Crystals of space group P6_3/mmc that contain rhenium and their mean nearest-neighbour distance, lattice parameter c and density

Each row is one of 13 crystals of space group P6_3/mmc that contain rhenium. The columns give the mean nearest-neighbour distance, lattice parameter c and density. These are calculated values (r2SCAN, VASP 6.6.1).

| crystal | mean nearest-neighbour distance (Å) | c (Å) | density (g/cm³) |
|---|---|---|---|
| YRe2 | 2.8180 | 8.810 | 13.768 |
| ZrRe2 | 2.7474 | 8.647 | 14.799 |
| Re | 2.7392 | 8.912 | 21.037 |
| ScRe2 | 2.7346 | 8.562 | 13.483 |
| HfRe2 | 2.7274 | 8.595 | 17.895 |
| TiRe2 | 2.6699 | 8.388 | 14.445 |
| Al2Re | 2.5364 | 9.070 | 8.151 |
| Ga2Re | 2.4940 | 9.025 | 11.257 |
| ReP2 | 2.3910 | 7.646 | 8.751 |
| MgReN2 | 2.1400 | 10.716 | 10.137 |
| ReC2 | 2.1198 | 6.703 | 11.938 |
| BeReN2 | 1.9842 | 10.159 | 11.189 |
| ReB2 | 1.9584 | 7.476 | 12.625 |

Of all crystals in the table, MgReN2 has the largest lattice parameter c (10.716 Å). ReC2 has the smallest lattice parameter c (6.703 Å). We find no clear link between lattice parameter c and density in this data. Going down a group gives this series: TiRe2 8.388 Å, ZrRe2 8.647 Å, HfRe2 8.595 Å. The lattice parameter c shows no steady rise or fall. Re and Al2Re have almost the same lattice parameter c, 8.912 Å and 9.070 Å. Their density differs clearly: 21.037 g/cm³ for Re, 8.151 g/cm³ for Al2Re.